We calculate the Poisson's ratio, shear modulus and longitudinal speed of sound of 17 crystals that contain carbon with PET-OMat-S, using UPET, and collect the results in the table below.

```
crystal             Poisson's ratio  shear modulus (GPa)  longitudinal speed of sound (km/s)
Si3Ge4SnC8 (Fmm2)            0.1713               144.20                                8.44
ZrTiC2 (P4/nmm)              0.2101               158.70                                8.66
Sn2PbC3 (P3m1)               0.2105                76.07                                5.18
ZrTi2MoC4 (C2/m)             0.2267               172.14                                8.78
Ti2VCN2 (P-3m1)              0.2297               178.87                                9.68
VMoC2 (R-3m)                 0.2371               183.62                                8.54
NbWMoC3 (Amm2)               0.2441               203.30                                7.60
Ta3NbW2C6 (P-62m)            0.2671               168.49                                6.33
In2CS (P3m1)                 0.2731                33.30                                4.49
Mn3Cd2Ni3C2 (P4mm)           0.2940                62.94                                5.13
Cd2Fe3Co3C2 (P4mm)           0.3018                79.91                                5.72
Mg2Co3Ni3C2 (Pmmm)           0.3031                83.93                                6.75
In2Co6CN (Fm-3m)             0.3096                84.13                                5.85
Mn4BC (Pbcm)                 0.3151               105.07                                7.10
VAlC2 (R3m)                  0.3464                56.02                                8.22
Zn2CdC3N6 (C2/m)             0.3635                28.58                                5.61
ZrTi6CrC4 (P-6m2)            0.3674                44.51                                6.45
```

Sort the table by shear modulus, and the longitudinal speed of sound mostly increases along with it. Ta3NbW2C6 does not fit this tendency: its shear modulus is higher than that of VAlC2 (168.49 GPa against 56.02 GPa), yet its longitudinal speed of sound is lower, 6.33 km/s against 8.22 km/s.

Averaged over the 3 crystals that contain vanadium, the longitudinal speed of sound comes to 8.81 km/s. The other crystals give a mean of 6.58 km/s. Of all entries, Ti2VCN2 shows the highest longitudinal speed of sound (9.68 km/s) and In2CS the lowest (4.49 km/s).